Point defects in crystals that contain manganese with their computed outward shift of the neighbours and maximum shift of a host atom

This entry collects 12 point defects in crystals that contain manganese. For each one, the outward shift of the neighbours and maximum shift of a host atom were calculated with PBEsol, and the runs were done in GPAW 26.7.0.

| crystal | crystal structure | defect | mean outward shift of neighbours (Å) | max. shift of a host atom (Å) |
|---|---|---|---|---|
| MnBiS2Cl | C2/m | S-on-Cl antisite, cell of 30 atoms | -0.13 | 0.41 |
| Mn2MoSi | Heusler | Si vacancy, cell of 31 atoms | -0.03 | 0.03 |
| MnGa2Co | I4/mmm | Ga-on-Mn antisite, cell of 32 atoms | 0.02 | 0.13 |
| MnBiSbTe4 | – | Te vacancy (next to 3 Mn and 3 Sb), sheet, cell of 27 atoms | -0.04 | 0.38 |
| MnBe2 | P6_3/mmc | Be vacancy (site 1 of 2), cell of 35 atoms | -0.06 | 0.06 |
| MnCd4S5 | R3m | Cd vacancy (site 1 of 4), cell of 29 atoms | -0.06 | 0.23 |
| Mn3Ga | I4/mmm | Mn vacancy (site 1 of 2), cell of 31 atoms | -0.02 | 0.10 |
| MnSe2 | Pa-3 | Mn vacancy, cell of 23 atoms | 0.06 | 0.07 |
| Mn2TeSe | R-3m | Te vacancy, cell of 27 atoms | 0.45 | 0.49 |
| MnFe3F8 | Cmmm | F vacancy (site 1 of 3), cell of 23 atoms | -0.40 | 0.46 |
| MnBi2Te4 | – | Te vacancy (next to 3 Mn), sheet, cell of 27 atoms | 0.17 | 0.37 |
| MnSe | R-3m | Mn vacancy, cell of 27 atoms | 0.06 | 0.12 |

At 0.45 Å, the Te vacancy in Mn2TeSe tops the table in outward shift of the neighbours, while the F vacancy in MnFe3F8 sits at the bottom with -0.40 Å. If you sort the entries by maximum shift of a host atom, the outward shift of the neighbours does not follow any clear pattern. If you separate out the 3 crystals that contain tellurium, their mean outward shift of the neighbours comes to 0.19 Å. The remaining crystals have a mean of -0.06 Å.